We calculated the formation energy and maximum atomic spin moment of 18 crystals of space group Cmcm with PBE+U. The runs were done in VASP 6.6.1. The table shows the results.

\begin{tabular}{lrr}
\hline
crystal & formation energy (eV/atom) & max. spin moment of an atom (μB) \\
\hline
FeSeO4 & -1.34 & 3.8 \\
EuRh6Pb6 & -0.14 & 6.7 \\
Cs2VF6 & -3.19 & 1.0 \\
Ba3CrF10 & -3.61 & 2.1 \\
CsTiMnF7 & -3.39 & 4.7 \\
CrNi2O5 & -1.29 & 2.2 \\
Sr3FeIr2O9 & -2.15 & 4.2 \\
Gd2Ga9Ir3 & -0.65 & 6.9 \\
MnAg6O5 & -0.57 & 3.9 \\
CsK2CrO3 & -1.71 & 2.8 \\
CoGe2PbO7 & -1.62 & 3.1 \\
GdAlOs2C & -0.30 & 6.9 \\
MnReO3F2 & -2.32 & 4.6 \\
GdCo6Ge6 & -0.32 & 6.9 \\
Mg3Cr2O7 & -2.46 & 2.2 \\
Eu3MoC7 & 0.31 & 6.7 \\
SrEu2In4Sn & -0.52 & 6.8 \\
CoAuPO4 & -1.58 & 2.8 \\
\hline
\end{tabular}

Crystals with a larger maximum atomic spin moment mostly have a higher formation energy. One exception is CsTiMnF7. It has a larger maximum atomic spin moment than CrNi2O5 (4.7 μB against 2.2 μB), but a lower formation energy (−3.39 eV/atom against −1.29 eV/atom). The results say nothing about whether each crystal can be made. Some of them exist only on paper.